Density of states near the Fermi level and work function of films with (001) faces

Below, density of states near the Fermi level and work function for 11 films with (001) faces. All of it was calculated in VASP at the r2SCAN level. Structure relaxation was done first, with PBEsol, and the values here build on those structures.

```
crystal         crystal structure                     film  DOS within 0.2 eV of the Fermi level (states/eV per atom)  work function (eV)
WSiGe(001)                   Cmcm                    6.9 Å                                                       0.61                 4.4
PdGe(001)                    Pnma                    9.3 Å                                                       0.47                 4.6
Au3Sn8Sb4(001)                  –  10 Å, Sb at the surface                                                       0.31                 4.3
Al2Cu3(001)                  C2/m                   10.3 Å                                                       0.30                 4.4
Ir(001)                       fcc                    7.7 Å                                                       1.45                 5.7
BaNi2As2(001)                C2/m                    3.9 Å                                                       0.46                 4.5
YB12(001)                   Fm-3m                    3.7 Å                                                       0.33                 6.0
CoRu3(001)                   C2/m                    4.6 Å                                                       1.40                 4.9
FeNi(001)                    C2/m                   12.8 Å                                                       0.69                 4.2
Ta(001)                       bcc                    8.2 Å                                                       0.73                 3.8
TiSiGe(001)                  P2/c                    6.5 Å                                                       0.68                 4.1
```

YB12(001) has the largest work function in the table, 6.0 eV, while Ta(001) has the smallest, 3.8 eV. Plot work function against density of states near the Fermi level for this set and you get a scatter without an obvious trend.